The following table contains calculated minimum direct gaps for 7 crystals that contain indium. The calculations were done with mBJ in VASP 6.6.1. Prior to these calculations, the crystal structures were relaxed with PBEsol. Note on the mean atomic mass: it follows from the formula and does not depend on the calculations.

```
crystal      structure  minimum direct gap (eV)  mean atomic mass (u)
NaInTe2         I4/mcm                      1.4                  98.3
ScInCu2O4        P-3m1                      2.0                  43.9
Al3InHg2Se8         C2                      2.1                  87.8
GaInO3             R3c                      3.9                  46.5
YSc2InO6           R32                      4.1                  39.0
ScGaIn2O6           R3                      4.5                  44.0
Zn2Al3InO8        R-3m                      4.8                  32.5
```

I obtain the largest minimum direct gap for Zn2Al3InO8, with 4.8 eV, and the smallest for NaInTe2, with 1.4 eV. Looking at the mean atomic masses and minimum direct gaps together, a higher mean atomic mass is mostly accompanied by a smaller minimum direct gap. For GaInO3 and ScInCu2O4, the trend is reversed: GaInO3 has the higher mean atomic mass of the two (46.5 u and 43.9 u), but the minimum direct gap of GaInO3 (3.9 eV) is larger than that of ScInCu2O4 (2.0 eV). The mean atomic mass of ScInCu2O4 (43.9 u) is close to that of ScGaIn2O6 (44.0 u), whereas the minimum direct gap is 2.0 eV for ScInCu2O4 and 4.5 eV for ScGaIn2O6.